The calculations used PBEsol as implemented in GPAW. They were carried out for 14 crystals of space group Cm that contain arsenic. The table gives the resulting minimum direct gap and density. The mean atomic mass is not a result of the calculations. It follows from the formula.

```
crystal,mean atomic mass (u),minimum direct gap (eV),density (g/cm³)
Al5InAs2P4,44,1.7,3.3
Al4SbAs2P,51,0.9,3.6
K3Na3Cu6As4,54,0.7,4.2
Al6Sb3As2P,59,0.4,3.8
NaLiAs2Se4,62,0.6,4.6
Al2Ga3As5,64,1.0,4.6
AlGa2As3,65,0.7,4.7
Ga4As3P,67,0.7,5.0
Al2GaIn2As5,73,0.6,4.9
AlIn3As2P2,73,0.5,4.8
Al5In3Sb4As2P2,74,0.5,4.6
AlGa2In2As5,77,0.2,5.1
HfGeSn2As4,99,0.6,5.8
K3Na3Au6As4,104,0.3,6.9
```

The highest density in the table belongs to K3Na3Au6As4, with 6.9 g/cm³. The lowest belongs to Al5InAs2P4, with 3.3 g/cm³. The table shows a tendency. A higher density usually comes with a higher mean atomic mass. An exception appears with Ga4As3P and Al5In3Sb4As2P2. With 5.0 g/cm³, Ga4As3P has the higher density, while Al5In3Sb4As2P2 has 4.6 g/cm³. The mean atomic mass of Ga4As3P, 67 u, is lower than the 74 u of Al5In3Sb4As2P2. The volume per atom of Al5In3Sb4As2P2 is 26.87 Å³. For Ga4As3P it is 22.39 Å³. This difference outweighs the heavier atoms of Al5In3Sb4As2P2. As a result, Al5In3Sb4As2P2 is less dense than Ga4As3P. Taken together, the 9 crystals that contain aluminium average 4.4 g/cm³ in density. The remaining crystals average 5.3 g/cm³.